The table below lists the volume per atom, density and formation energy of 14 crystals that contain lead, calculated with SevenNet-l3i5+D3(BJ) in SevenNet 0.13.0. The mean atomic mass requires no calculation of the kind reported here, since it is fixed by the chemical formula.

<table>
<tr><th>crystal</th><th>structure</th><th>volume per atom (Å³)</th><th>density (g/cm³)</th><th>formation energy (eV/atom)</th><th>mean atomic mass (u)</th></tr>
<tr><td>BaAl2PbO6</td><td>R32</td><td>11.4</td><td>7.210</td><td>-2.289</td><td>49.4</td></tr>
<tr><td>PbTiO3</td><td>P4mm</td><td>12.9</td><td>7.795</td><td>-2.370</td><td>60.6</td></tr>
<tr><td>ZrTi2Pb3O9</td><td>Cmmm</td><td>13.1</td><td>8.024</td><td>-2.374</td><td>63.5</td></tr>
<tr><td>HfTiPb2O6</td><td>P4/mmm</td><td>13.3</td><td>9.222</td><td>-2.470</td><td>73.7</td></tr>
<tr><td>ZrHfPb2O6</td><td>P4mm</td><td>14.6</td><td>8.895</td><td>-2.551</td><td>78.0</td></tr>
<tr><td>ZrHfPb2O6</td><td>R3m</td><td>14.7</td><td>8.838</td><td>-2.559</td><td>78.0</td></tr>
<tr><td>SrCaPb2O6</td><td>P4/mmm</td><td>15.3</td><td>6.928</td><td>-1.625</td><td>63.8</td></tr>
<tr><td>BaPbO3</td><td>I4/mcm</td><td>16.1</td><td>8.082</td><td>-1.804</td><td>78.5</td></tr>
<tr><td>Sn3PbO4</td><td>I4mm</td><td>18.2</td><td>7.138</td><td>-1.328</td><td>78.4</td></tr>
<tr><td>SnPbO2</td><td>P4mm</td><td>18.5</td><td>8.012</td><td>-1.278</td><td>89.5</td></tr>
<tr><td>Ba2SrPbI2Cl2F4</td><td>Pm</td><td>25.2</td><td>5.331</td><td>-2.890</td><td>80.8</td></tr>
<tr><td>SnPbBr6</td><td>P312</td><td>34.7</td><td>4.816</td><td>-0.969</td><td>100.7</td></tr>
<tr><td>Cs2PbI3Cl3</td><td>R3m</td><td>38.5</td><td>4.599</td><td>-1.328</td><td>106.7</td></tr>
<tr><td>HgPb2I6</td><td>P3m1</td><td>39.6</td><td>6.414</td><td>-0.794</td><td>152.9</td></tr>
</table>

Among the crystals in the table, HfTiPb2O6 has the highest density, at 9.222 g/cm³, and Cs2PbI3Cl3 has the lowest density, at 4.599 g/cm³. On the whole, a larger volume per atom is accompanied by a lower density. ZrHfPb2O6 (R3m) and BaAl2PbO6 go against this tendency. ZrHfPb2O6 (R3m) has the larger volume per atom of the two (14.7 Å³ against 11.4 Å³). Yet its density is higher: 8.838 g/cm³ against 7.210 g/cm³. The higher density of ZrHfPb2O6 (R3m) despite its larger volume per atom is explained by its heavier atoms: the mean atomic mass is 78.0 u, compared with 49.4 u for BaAl2PbO6.